# Progress table: effective hole mass, mean nearest-neighbour distance, formation energy and Young's modulus of crystals of space group Pm-3m

In this round I calculated effective hole mass, mean nearest-neighbour distance, formation energy and Young's modulus for 9 crystals of space group Pm-3m using VASP with PBEsol, and I list the values here.

| crystal | hole mass (mₑ) | mean nearest-neighbour distance (Å) | formation energy (eV/atom) | Young's modulus (GPa) |
|---|---|---|---|---|
| BaSr3F8 | 2.77 | 2.5236 | -3.94 | 82.8 |
| Sr3VO4 | 3.81 | 2.4744 | -2.32 | 165.3 |
| RbNa3Br4 | 1.02 | 3.1301 | -1.65 | 25.0 |
| KNa3I4 | 0.79 | 3.2938 | -1.44 | 20.6 |
| RbLi3I4 | 0.72 | 3.2334 | -1.29 | 22.6 |
| Ca3BiN | 0.10 | 2.6257 | -1.12 | 117.8 |
| KAg3Cl4 | 0.77 | 2.8070 | -0.74 | 29.5 |
| Li12BiSb3 | 0.26 | 2.8145 | -0.63 | 62.2 |
| Na4H3I | 1.29 | 2.8127 | -0.30 | 30.1 |

As far as I can see, the mean nearest-neighbour distance tends to run against the Young's modulus: where the Young's modulus is higher, the mean nearest-neighbour distance is usually smaller. The trend does not hold for Li12BiSb3 and KAg3Cl4. Although the Young's modulus of Li12BiSb3 is higher (62.2 GPa compared with 29.5 GPa), its mean nearest-neighbour distance of 2.8145 Å is larger than the 2.8070 Å of KAg3Cl4.